**Calculation results for crystals that contain aluminium, electronic permittivity, static permittivity and birefringence**

This table holds calculated electronic permittivity, static permittivity and birefringence for 9 crystals that contain aluminium. The method was PBE, run in the unnamed plane-wave code.

| crystal | electronic relative permittivity | static relative permittivity | birefringence, extraordinary less ordinary index |
|---|---|---|---|
| ScAlB2N4 (P-42m) | 6.34 | 17 | 0.1501 |
| Al5GaN6 (P31m) | 4.76 | 9 | 0.0457 |
| AlGa2N3 (R3) | 5.43 | 10 | 0.0385 |
| GaAlN2 (P3m1) | 5.21 | 10 | 0.0372 |
| Al3Ga5N8 (P3m1) | 5.38 | 10 | 0.0355 |
| AlN (zinc blende) | 4.66 | 9 | 0.0000 |
| AlP (zinc blende) | 8.12 | 10 | 0.0000 |
| AlAs (zinc blende) | 9.50 | 12 | 0.0000 |
| YAlO3 (P6_3/mmc) | 3.81 | 17 | −0.0417 |

No clear trend links the birefringence to the electronic permittivity in these crystals. The birefringence ranges from -0.0417 for YAlO3 to 0.1501 for ScAlB2N4.